**Calculated band gaps of crystals of space group P2_1/c**

The following band gaps of 6 crystals of space group P2_1/c come from calculations I ran in VASP 6.6.1 with rVV10. Structural relaxation was done separately, with r2SCAN, before these runs. Note on the table: the mean atomic mass is taken from the formula and is not a calculated quantity.

```
crystal     band gap (eV)  mean atomic mass (u)
HfSe2                 0.6                 112.1
LuScAl2Se6            0.5                  74.8
TiSe2                 0.0                  68.6
LuScAl2S6             0.9                  46.6
ZrO2                  3.6                  41.1
LuScAl2O6             3.0                  37.0
```

Crystals with a higher mean atomic mass mostly have a smaller band gap. HfSe2 goes against this. Its mean atomic mass is higher than that of TiSe2 (112.1 u against 68.6 u), yet its band gap is larger (0.6 eV against 0.0 eV). The band gap is largest for ZrO2 and smallest for TiSe2. Down the group, the band gap drops steadily: LuScAl2O6 3.0 eV, LuScAl2S6 0.9 eV, LuScAl2Se6 0.5 eV.